Calculated mean nearest-neighbour distance, lattice parameter c and density of crystals of space group Pnnm

The following table gives mean nearest-neighbour distance, lattice parameter c and density for 10 crystals of space group Pnnm. The values were obtained from SCAN calculations performed with VASP. The mean atomic mass column follows from the formulas and is not an outcome of the calculations.

| crystal | mean nearest-neighbour distance (Å) | c (Å) | mean atomic mass (u) | density (g/cm³) |
|---|---|---|---|---|
| CaCl2 | 2.73 | 4.14 | 37.0 | 2.2 |
| OsSe2 | 2.45 | 3.79 | 116.1 | 10.6 |
| InS | 2.52 | 3.94 | 73.4 | 4.9 |
| FeSe2 | 2.36 | 3.59 | 71.3 | 7.2 |
| RuSb2 | 2.62 | 3.20 | 114.9 | 9.0 |
| SrCl2 | 2.88 | 4.47 | 52.8 | 2.6 |
| CdCl2 | 2.61 | 3.89 | 61.1 | 4.1 |
| FeB4 | 1.75 | 2.99 | 19.8 | 4.7 |
| MgCl2 | 2.47 | 3.68 | 31.7 | 2.5 |
| Cs2O | 2.83 | 4.31 | 93.9 | 4.8 |

In general, the mean nearest-neighbour distance is larger where the lattice parameter c is larger, although the trend is not strict. The tendency does not hold for OsSe2 and RuSb2. Although OsSe2 has a larger lattice parameter c (3.79 Å, against 3.20 Å for RuSb2), its mean nearest-neighbour distance of 2.45 Å is smaller than the 2.62 Å of RuSb2. A mean lattice parameter c of 4.04 Å is found for the 4 entries that contain chlorine, as against 3.64 Å for the others.